Maximum atomic spin moment and gap between filled and empty levels calculated for point defects in crystals that contain aluminium

The table below lists the maximum atomic spin moment and gap between filled and empty levels of 12 point defects in crystals that contain aluminium. All values were calculated with PBE0@PBE in GPAW. The crystal structures used here had been relaxed beforehand with PBE.

\begin{tabular}{lrrrr}
\hline
crystal & crystal structure & defect & max. spin moment of an atom (μB) & gap between filled and empty levels (eV) \\
\hline
CsAlO2 & Fd-3m & Al interstitial, cell of 33 atoms & 0.13 & 2.127 \\
Al5GaN6 & P31m & 5.56\% C & 0.17 & 1.946 \\
NaAlO2 & R-3m & H interstitial, cell of 53 atoms & 0.22 & 3.967 \\
AlN & wurtzite & Al vacancy, cell of 35 atoms & 0.22 & 1.393 \\
AlB2N3 & Cmc2\_1 & N interstitial, cell of 49 atoms & 0.24 & 3.005 \\
Al3Ga2InN6 & Cm & Ga vacancy (site 1 of 2), cell of 35 atoms & 0.23 & 0.927 \\
AlBN2 & P-4m2 & N vacancy, cell of 31 atoms & 0.06 & 1.568 \\
La2YAlO6 & R-3 & 16.7\% N & 0.27 & 2.078 \\
GaAlN2 & Cm & Al vacancy (site 1 of 3), cell of 35 atoms & 0.23 & 1.107 \\
ZnAl2Se4 & I-4 & Al vacancy (site 1 of 2), cell of 34 atoms & 0.24 & 1.174 \\
AlGaF6 & R-3 & F interstitial, cell of 33 atoms & 0.57 & 4.922 \\
AlBi3O6 & R3 & Sn-doped, cell of 30 atoms & 0.19 & 1.698 \\
\hline
\end{tabular}

I looked for a link between gap between filled and empty levels and maximum atomic spin moment but found none that was clear in these data. The F interstitial in AlGaF6 had the largest gap between filled and empty levels of all the crystals, 4.922 eV, whereas the gap between filled and empty levels of the Ga vacancy in Al3Ga2InN6 was the smallest, 0.927 eV.